Minimum direct gap, ionisation energy and surface energy for films with (110) faces that contain phosphorus: calculated values

Here we have 10 films with (110) faces that contain phosphorus. Their minimum direct gap, ionisation energy and surface energy were computed with PBE, using Quantum ESPRESSO.

```
crystal,crystal structure,film,minimum direct gap (eV),ionisation energy (eV),surface energy (J/m²)
GaP(110),zinc blende,15.6 Å,1.694,5.3,0.752
K3GaP2(110),C2/c,21.8 Å,1.198,3.5,0.201
AgPS3(110),C2/m,17.0 Å,1.572,5.7,0.048
AlP(110),zinc blende,3.9 Å,2.432,6.1,0.712
LiZnP(110),half-Heusler,6.1 Å,1.300,4.3,0.614
ZnGeP2(110),I-42d,5.8 Å,0.471,5.4,0.764
MgGeP2(110),I-42d,6.2 Å,0.607,5.3,0.712
MgSnP2(110),I-42d,8.4 Å,1.252,5.4,0.669
Ga2InP3(110),Cmc2_1,3.9 Å,2.316,5.6,0.474
InP(110),zinc blende,12.6 Å,0.989,5.2,0.585
```

The highest surface energy in the table belongs to ZnGeP2(110) (0.764 J/m²), the lowest to AgPS3(110) (0.048 J/m²). For these crystals, the minimum direct gap does not follow the surface energy in any consistent way.